# Crystals that contain platinum: volume per atom and density

The table lists volume per atom and density for 15 crystals that contain platinum, calculated with PET-OMat-S in UPET. The mean atomic mass is not a result of the calculations, but follows directly from the chemical formula.

```
crystal         structure  volume per atom (Å³)  density (g/cm³)  mean atomic mass (u)
NiPtF6                R-3                 12.75              6.0                    46
Rb2Pt3Se2S2          Fmm2                 27.80              6.5                   109
Al6Co2Ni2CuPt        Pmm2                 12.60              7.2                    55
Co2PdPtSi4             Pm                 13.48              8.2                    66
Mn2FePt              Pmmm                 11.92             12.6                    90
AgPtMo2              Pmm2                 15.81             13.0                   124
LaCu2Pt3             Cmmm                 17.68             13.3                   142
Cu2Pt              I4/mmm                 13.12             13.6                   107
MnPt2Sb           Heusler                 17.21             13.7                   142
Pt3SiGe              Cmcm                 15.93             14.3                   137
PtRu3          Cu3Au type                 14.17             14.6                   125
FePt              WC type                 14.03             14.9                   125
Ag4Pt3Ir            P-6m2                 16.27             15.4                   151
AgAuPt2              C2/m                 16.51             17.5                   174
Pt3Ru3W2            P-6m2                 14.84             17.6                   157
```

Crystals with a larger volume per atom tend to have a higher mean atomic mass as well, though not in every case. A departure from this pattern is seen for Rb2Pt3Se2S2 and Pt3Ru3W2. Their volumes per atom are 27.80 Å³ and 14.84 Å³, so Rb2Pt3Se2S2 has the larger volume per atom, but the mean atomic masses are 109 u and 157 u, so the mean atomic mass of Rb2Pt3Se2S2 is lower. Of all the entries, Rb2Pt3Se2S2 reaches the largest volume per atom and Mn2FePt the smallest, with 27.80 Å³ and 11.92 Å³ respectively.